Computed distance to the site's neighbours and substitution energy across copper-doped crystals

Here we compare distance to the site's neighbours and substitution energy for 11 copper-doped crystals. The values come from calculations with PET-OMat-S, run in UPET.

| crystal | crystal structure | defect | mean distance to neighbours (Å) | substitution energy (eV) |
|---|---|---|---|---|
| Sn3PbO4 | – | Cu-doped, sheet, cell of 32 atoms | 1.95 | 1.469 |
| GaN | zinc blende | Cu-doped, cell of 32 atoms | 2.01 | 3.956 |
| Mg3Zn5O8 | Pm | Cu-doped, cell of 32 atoms | 2.02 | 4.918 |
| Mg3B2O6 | Pnnm | Cu-doped, cell of 44 atoms | 2.14 | 4.999 |
| Mg4CdO5 | I4/m | Cu-doped, cell of 40 atoms | 2.20 | 0.822 |
| CoNiSi4 | R-3m | Cu-doped, cell of 24 atoms | 2.40 | 1.521 |
| Ga2FeS4 | – | Cu-doped, sheet, cell of 28 atoms | 2.45 | −0.635 |
| MnNi9Pt2 | Cmmm | Cu-doped, cell of 24 atoms | 2.53 | 0.405 |
| Pd | fcc | Cu-doped, cell of 27 atoms | 2.75 | −0.259 |
| Ta | bcc | Cu-doped, cell of 32 atoms | 2.83 | 0.639 |
| Ge3SnTe3Se | Pm | Cu-doped, cell of 32 atoms | 3.00 | 0.566 |

The highest substitution energy belongs to Cu-doped Mg3B2O6 (4.999 eV). The lowest substitution energy belongs to Cu-doped Ga2FeS4 (−0.635 eV). Distance to the site's neighbours and substitution energy tend to move in opposite directions. Where the distance to the site's neighbours is larger, the substitution energy is mostly lower. Take Cu-doped Mg3B2O6 and Cu-doped Sn3PbO4. Cu-doped Mg3B2O6 has the larger distance to the site's neighbours, 2.14 Å against 1.95 Å. But its substitution energy is higher, 4.999 eV against 1.469 eV. Cu-doped Ta and Cu-doped Ga2FeS4 also break the pattern. Cu-doped Ta has the larger distance to the site's neighbours, 2.83 Å against 2.45 Å. Yet its substitution energy is higher: 0.639 eV against −0.635 eV. Group the crystals by whether they contain magnesium. There are 3 that do, with a mean substitution energy of 3.580 eV. The others have a mean of 0.958 eV.

Neutral defects are considered. Atoms are exchanged with the pure elements when the energies are computed.